The bulk modulus, estimated Vickers hardness and Debye temperature of crystals that contain silicon

Below are calculated bulk modulus, estimated Vickers hardness and Debye temperature for 8 crystals that contain silicon. The calculations used SevenNet-l3i5+D3(BJ) and ran in SevenNet.

```
crystal	structure	bulk modulus (GPa)	estimated Vickers hardness (GPa)	elastic Debye temperature (K)
Si4GeSnN8	Pm	168	11.39	620.3
SiGe2Sn3N8	Cm	203	15.54	579.5
SiC	zinc blende	208	18.88	944.2
Si4GeC5	R3m	215	18.97	861.8
SiC	P6_3mc	217	18.87	945.1
Si4SnC5	R3m	217	17.08	760.9
SiC	wurtzite	223	18.52	937.6
Si3Sn3N8	Imm2	236	15.09	612.4
```

There is a clear trend. A higher estimated Vickers hardness tends to come with a higher Debye temperature. A few crystals may break it. Not every crystal fits. SiGe2Sn3N8 has a higher estimated Vickers hardness than Si4GeSnN8, 15.54 GPa against 11.39 GPa. Yet its Debye temperature is lower, 579.5 K against 620.3 K. A further case involves Si4GeC5 and SiC (P6_3mc). With an estimated Vickers hardness of 18.97 GPa, Si4GeC5 is ahead of SiC (P6_3mc), which has 18.87 GPa. But the Debye temperature of Si4GeC5 comes to 861.8 K, and that of SiC (P6_3mc) to 945.1 K. So the Debye temperature of Si4GeC5 is lower. The Debye temperature ranges from 579.5 K for SiGe2Sn3N8 up to 945.1 K for SiC (P6_3mc). The 5 crystals that contain carbon have a mean Debye temperature of 889.9 K. The others average 604.1 K.